Here we compare maximum shift of a host atom, density of states near the Fermi level and defect formation energy for 9 point defects in crystals that contain niobium. The values come from calculations with PBE, run in GPAW.

```
crystal     crystal structure                                                                       defect  max. shift of a host atom (Å)  DOS within 0.4 eV of the Fermi level (states/eV per atom)  defect formation energy (eV)
TaNbGa6                  C2/m                   Ga vacancy (next to 8 Ga, 1 Nb and 3 Ta), cell of 23 atoms                           0.18                                                       0.31                           1.1
TiNbC2                   R-3m                                          Nb-on-Ti antisite, cell of 28 atoms                           0.02                                                       0.33                           0.5
TiTaNbC3                 P3m1                                          Nb-on-Ti antisite, cell of 24 atoms                           0.02                                                       0.34                           0.6
Ta3NbC4                P4/mmm                                   C vacancy (next to 6 Ta), cell of 31 atoms                           0.04                                                       0.35                           0.7
NbW2                   I4/mmm  W-on-Nb antisite, −1.6% biaxial strain in the (001) plane, cell of 27 atoms                           0.02                                                       0.42                           0.1
TiNb3Al2C2               P3m1                                            Nb interstitial, cell of 33 atoms                           1.75                                                       0.43                           3.5
Ta2Nb2C3                  R3m                                   Ta vacancy (3-fold site), cell of 27 atoms                           0.08                                                       0.47                           4.4
NbSe2                       –                                          Nb vacancy, sheet, cell of 35 atoms                           0.10                                                       0.49                           1.1
Nb3Rh                   Pm-3n                                          Rh-on-Nb antisite, cell of 32 atoms                           0.05                                                       0.95                          -0.5
```

In most cases, the maximum shift of a host atom is larger when the defect formation energy is higher. This is a tendency, not a law. Take the Nb-on-Ti antisite in TiTaNbC3 and the Rh-on-Nb antisite in Nb3Rh. The Nb-on-Ti antisite in TiTaNbC3 has the higher defect formation energy, 0.6 eV against -0.5 eV. But its maximum shift of a host atom is smaller, 0.02 Å against 0.05 Å. Look also at the Ta vacancy in Ta2Nb2C3 and the Ga vacancy in TaNbGa6. With 4.4 eV, the Ta vacancy in Ta2Nb2C3 has the higher defect formation energy of the two, while the Ga vacancy in TaNbGa6 has 1.1 eV. In maximum shift of a host atom, though, the Ta vacancy in Ta2Nb2C3 comes out smaller, with 0.08 Å against 0.18 Å for the Ga vacancy in TaNbGa6. The highest defect formation energy belongs to the Ta vacancy in Ta2Nb2C3 (4.4 eV). The lowest defect formation energy belongs to the Rh-on-Nb antisite in Nb3Rh (-0.5 eV). Neutral defects are considered. Atoms are exchanged with the pure elements when the energies are computed.